Crystals that contain hafnium and their Fermi velocities

For 9 crystals that contain hafnium I have computed the Fermi velocities with LDA, using Quantum ESPRESSO. The results are collected in the table below. The crystal structures used here had previously been relaxed with r2SCAN. The mean atomic mass is derived from the formula of each crystal and not from the calculations.

```
crystal,structure,mean atomic mass (u),mean Fermi velocity (×10⁵ m/s)
HfTaC2,P4/mmm,95.87,7.9
HfTiCN,R3m,63.09,6.5
ZrHfB2,P4/mmm,72.83,6.5
HfSi,Cmmm,103.29,4.9
HfAl,Cmcm,102.74,4.6
HfTaSiC,R3m,99.88,3.9
ZrHfSi2,P4/mmm,81.47,3.8
HfSiGe2,P-4m2,87.96,3.0
HfWN2,P-6m2,97.59,2.9
```

- The highest Fermi velocity in the table belongs to HfTaC2 and the lowest to HfWN2.
- I have looked for a pattern linking Fermi velocity and mean atomic mass in these data and found none that is clear.
- I have separated the 3 crystals that contain carbon from the rest. Their mean Fermi velocity is 6.1 ×10⁵ m/s, against 4.3 ×10⁵ m/s for the others.